We calculate the band gap and effective electron mass of 6 crystals of three elements with LDA in SIESTA, and the table below gives the results. LDA tends to underestimate band gaps compared with measurement.

```
crystal	band gap (eV)	electron mass (mₑ)
AlB3N4 (Cm)	4.41	0.46
LiHS (Pmc2_1)	3.01	0.44
BaSb2O6 (P-31m)	2.72	0.41
ZnSnO2 (P4mm)	1.29	0.46
Pb6TeSe5 (P-6m2)	0.79	0.20
NaCrS2 (R-3m)	0.56	0.77
```

The effective electron mass does not follow the band gap in any clear way in this set. The band gap ranges from 0.56 eV for NaCrS2 to 4.41 eV for AlB3N4.